# Elastic constant C11, elastic constant C44 and longitudinal speed of sound in crystals of space group P-3m1

The following table gives elastic constant C11, elastic constant C44 and longitudinal speed of sound for 9 crystals of space group P-3m1. Each value is a calculated one. The method is SevenNet-0, and the program is SevenNet 0.13.0.

```
crystal     C11 (GPa)  C44 (GPa)  longitudinal speed of sound (km/s)
Mg3SO2         177.29      54.52                               7.317
Ba3HfTi2O9     294.98      93.70                               6.568
HfNbN2         400.78     119.63                               6.309
HfWN2          553.53      82.13                               6.049
Y2S3           104.34      41.43                               4.837
Ce2ZrS6        108.84      26.63                               4.802
Mg2SnSe3        83.15      29.97                               4.363
In2Co3         172.26      31.37                               4.132
Ce2TeS2         75.75      27.12                               3.723
```

The elastic constant C44 and the longitudinal speed of sound tend to rise together. A higher elastic constant C44 usually goes with a higher longitudinal speed of sound. An exception is HfNbN2. Its elastic constant C44 of 119.63 GPa is higher than the 54.52 GPa of Mg3SO2. Its longitudinal speed of sound of 6.309 km/s is lower than the 7.317 km/s of Mg3SO2.